In SIESTA 5.4.2, with AM05, the lattice parameter a and effective electron mass were calculated for 6 crystals of space group P-4m2 that contain sulfur, and the table reports the results.

```
crystal  a (Å)  electron mass (mₑ)
Be2TeS    3.70               0.276
Cd2SeS    4.21               0.096
CdZnS2    3.97               0.147
Pb2SeS    4.75               0.516
Mg2SeS    4.14               0.234
Zn2SeS    3.88               0.143
```

The lattice parameter a ranges from 3.70 Å for Be2TeS to 4.75 Å for Pb2SeS. Between the lattice parameter a and the effective electron mass, no clear relation can be seen in these results.